The table below lists the surface energy and mean nearest-neighbour distance of 10 films with (010) faces. All values were calculated with PET-OMat-S in UPET 0.3.1.

```
crystal          crystal structure    film  surface energy (J/m²)  mean nearest-neighbour distance (Å)
Ga(010)                       Cmce   3.8 Å                   0.55                               2.6549
HfMoSi(010)                   Pnma   3.5 Å                   2.39                               2.5192
GaAu(010)                     Pnma   5.6 Å                   0.68                               2.6069
In3As2P(010)                  Imm2  12.8 Å                   0.45                               2.6081
BaSnS2(010)                 P2_1/c   6.0 Å                   0.15                               2.7111
Al2GaAs2P(010)                Imm2   6.0 Å                   0.77                               2.4118
Zr3TiN2(010)                  Amm2   3.8 Å                   2.04                               2.1533
SrLaPd4As4(010)               C2/m   8.6 Å                   0.73                               2.6375
WMoSi3Ge(010)                 Amm2   6.8 Å                   1.86                               2.5765
VCr3B3C(010)                  Amm2   4.4 Å                   3.58                               1.9062
```

Of the crystals listed, VCr3B3C(010) has the highest surface energy, at 3.58 J/m², and BaSnS2(010) has the lowest surface energy, at 0.15 J/m². As a rule, crystals with a higher surface energy have a smaller mean nearest-neighbour distance, though the tendency is not strict. One exception is Ga(010). Its surface energy is higher than that of In3As2P(010) (0.55 J/m² against 0.45 J/m²), yet its mean nearest-neighbour distance is larger (2.6549 Å against 2.6081 Å).